Values of shear modulus and volume per atom were calculated for 20 crystals of space group C2/m using PET-OMat-S in UPET 0.3.1 and are tabulated here. No calculation is needed for the mean atomic mass, which is fixed by the formula. The calculations say nothing about whether all of these crystals can be made, and some of them exist only on paper.

```
crystal	shear modulus (GPa)	volume per atom (Å³)	mean atomic mass (u)
Hf4ZnAu	53.53	20.2	162.72
Ta5WC6	176.87	11.1	96.72
HfTa2C3	190.10	11.6	96.07
Cd2Ni3Sn2	31.18	18.1	91.19
Nb5V2	16.24	17.0	80.92
Al3NiPtRu	69.69	13.4	72.63
RbKDy2S4	27.14	27.0	72.23
Ni5Se8	32.73	17.6	71.17
Fe6Co4NiPt	54.27	12.0	68.71
HfNb2CN2	144.70	11.5	67.39
Ge8Se5S3	33.24	21.8	67.00
Fe3Ni2Pd	61.20	12.2	65.22
Ta3V2CrC6	175.10	10.2	64.07
MnCr3Co4Ge4	68.71	12.2	61.43
Y5InN6	98.44	14.5	53.62
Sc5InN6	130.06	11.8	35.30
Na2CoRuO4	41.74	11.1	33.75
Sc5GaN6	125.91	11.3	31.55
Sc5AlN6	144.49	11.1	27.98
Li3TiAl2O6	72.83	8.8	18.22
```

HfTa2C3 shows the highest shear modulus in the table (190.10 GPa). The lowest shear modulus belongs to Nb5V2 (16.24 GPa). As a rule, the volume per atom falls as the shear modulus rises, although individual crystals deviate. HfTa2C3 is an exception to this: its shear modulus is higher than that of Li3TiAl2O6 (190.10 GPa against 72.83 GPa), yet its volume per atom is larger (11.6 Å³ against 8.8 Å³). Of the crystals listed, 3 contain tantalum. Their mean shear modulus is 180.69 GPa, while the others average 70.95 GPa. For Sc5AlN6 144.49 GPa, Sc5GaN6 125.91 GPa, Sc5InN6 130.06 GPa, where only one element changes down a group, the shear modulus neither rises nor falls consistently.